# Calculated density and net spin moment per atom for crystals of two elements

This table reports the density and net spin moment per atom of 9 crystals of two elements, calculated with PBEsol using VASP.

```
crystal   structure  density (g/cm³)  net moment per atom (μB)
EuSi3    Cu3Au type            5.697                       0.0
VSe       rock salt            6.125                       1.4
FeCo           Cmm2            8.774                       2.1
Ni3Cu4       I4/mmm            9.380                       0.1
Fe3Mo    Cu3Au type            9.702                       0.4
Co7Rh          C2/m            9.813                       1.5
Co5W           Pmmm           11.888                       0.9
Co5Os           R32           12.482                       0.8
NiPt           Imm2           16.379                       0.5
```

With 16.379 g/cm³, NiPt shows the highest density in the table, while the lowest density, 5.697 g/cm³, belongs to EuSi3. Here the net spin moment per atom and the density appear to be largely unrelated.